For 8 crystals of four elements, the net spin moments per atom were calculated at the r2SCAN+rVV10 level using the unnamed code. The results are collected in the following table. Structural relaxation was carried out separately, with PBEsol, prior to these calculations. The mean atomic mass follows from the formula alone and is not computed.

| crystal | structure | mean atomic mass (u) | net moment per atom (μB) |
|---|---|---|---|
| MnCdC2O6 | R-3 | 28.7 | 0.5 |
| VNiAsO6 | Cc | 31.2 | 0.2 |
| VCoAsO6 | Cc | 31.2 | 0.3 |
| Ti2MnSe2S2 | C2/m | 53.2 | 0.5 |
| MnFe3CoNi3 | Pmm2 | 57.2 | 2.0 |
| MnFe2Co4Ni5 | Pmmm | 58.0 | 1.6 |
| Zn3CrAs2Cl2 | Cmm2 | 58.6 | 0.5 |
| Ba2CrHgS4 | P4/mmm | 81.9 | 0.0 |

No clear trend connects the mean atomic mass with the net spin moment per atom for these crystals. Reading down the net spin moment per atom column, the largest value is that of MnFe3CoNi3, 2.0 μB, and the smallest value is that of Ba2CrHgS4, 0.0 μB.